**Maximum zone-centre phonon frequency without LO shift, minimum optical phonon frequency and mean nearest-neighbour distance of crystals that contain fluorine: calculated values**

Calculations with MACE-MPA-0 in MACE 0.3.16 gave the maximum zone-centre phonon frequency without LO shift, minimum optical phonon frequency and mean nearest-neighbour distance shown below for 12 crystals that contain fluorine.

<table>
<tr><th>crystal</th><th>structure</th><th>max. phonon at Γ, no LO shift (cm⁻¹)</th><th>min. optical phonon at Γ (cm⁻¹)</th><th>mean nearest-neighbour distance (Å)</th></tr>
<tr><td>LiCrF4</td><td>I4_1/amd</td><td>584</td><td>-203.5</td><td>1.8792</td></tr>
<tr><td>CrGaF5</td><td>Immm</td><td>569</td><td>-85.2</td><td>1.9220</td></tr>
<tr><td>Cs3CuF5</td><td>P4/mbm</td><td>476</td><td>-59.1</td><td>2.4058</td></tr>
<tr><td>NiF2</td><td>P4_2/mnm</td><td>469</td><td>26.2</td><td>2.0171</td></tr>
<tr><td>BaGeF6</td><td>R-3m</td><td>584</td><td>27.4</td><td>1.9623</td></tr>
<tr><td>MgCdNF</td><td>P3m1</td><td>542</td><td>66.3</td><td>2.0552</td></tr>
<tr><td>BaClF</td><td>P4/nmm</td><td>272</td><td>72.8</td><td>2.8843</td></tr>
<tr><td>K2PdF4</td><td>I4/mmm</td><td>448</td><td>72.8</td><td>2.2941</td></tr>
<tr><td>ZnF2</td><td>P4_2/mnm</td><td>475</td><td>79.2</td><td>2.0709</td></tr>
<tr><td>MgF2</td><td>P4_2/mnm</td><td>484</td><td>101.5</td><td>2.0201</td></tr>
<tr><td>Li2NbF6</td><td>P-31m</td><td>541</td><td>139.0</td><td>2.0443</td></tr>
<tr><td>Li2SnF6</td><td>P-31m</td><td>541</td><td>165.2</td><td>2.0257</td></tr>
</table>

The extremes of mean nearest-neighbour distance are 2.8843 Å for BaClF and 1.8792 Å for LiCrF4. Most crystals with a higher maximum zone-centre phonon frequency without LO shift show a smaller mean nearest-neighbour distance. MgCdNF departs from the tendency relative to NiF2: a higher maximum zone-centre phonon frequency without LO shift (542 cm⁻¹ against 469 cm⁻¹) with a larger mean nearest-neighbour distance (2.0552 Å against 2.0171 Å). Convention for the table: an imaginary phonon frequency is reported as a negative number. Its presence means the structure, in this form, is not stable.